Listed below are 10 crystals that contain calcium together with their formation energy, mean nearest-neighbour distance and minimum direct gap. These quantities were computed at the WC level, and GPAW 26.7.0 was used for all calculations.

| crystal | structure | formation energy (eV/atom) | mean nearest-neighbour distance (Å) | minimum direct gap (eV) |
|---|---|---|---|---|
| Ca2C | antifluorite | 0.2871 | 2.693 | 0.190 |
| SrCa2PN | P4/mmm | -1.0032 | 2.574 | 0.341 |
| KCaBi | P4/nmm | -0.7270 | 3.320 | 1.143 |
| CaIn2Te4 | I-4 | -0.5738 | 2.841 | 1.314 |
| CaTiO3 | cubic perovskite | -3.1675 | 2.084 | 2.338 |
| CaAl2S4 | spinel | -1.3163 | 2.479 | 2.581 |
| CaSnO3 | cubic perovskite | -2.1703 | 2.174 | 2.794 |
| CaI2 | rutile | -1.7926 | 3.093 | 3.227 |
| CaZrO3 | cubic perovskite | -3.2186 | 2.215 | 3.584 |
| CaCl2 | rutile | -2.4554 | 2.722 | 5.268 |

A larger minimum direct gap is generally accompanied by a lower formation energy, although the trend is not strict. An exception is found for CaI2 and CaTiO3. The minimum direct gap of CaI2 is larger (3.227 eV against 2.338 eV), yet its formation energy is higher (-1.7926 eV/atom against -3.1675 eV/atom). Averaged over the 3 crystals that contain oxygen, the formation energy is -2.8521 eV/atom. For the rest of the table, the average is -1.0830 eV/atom.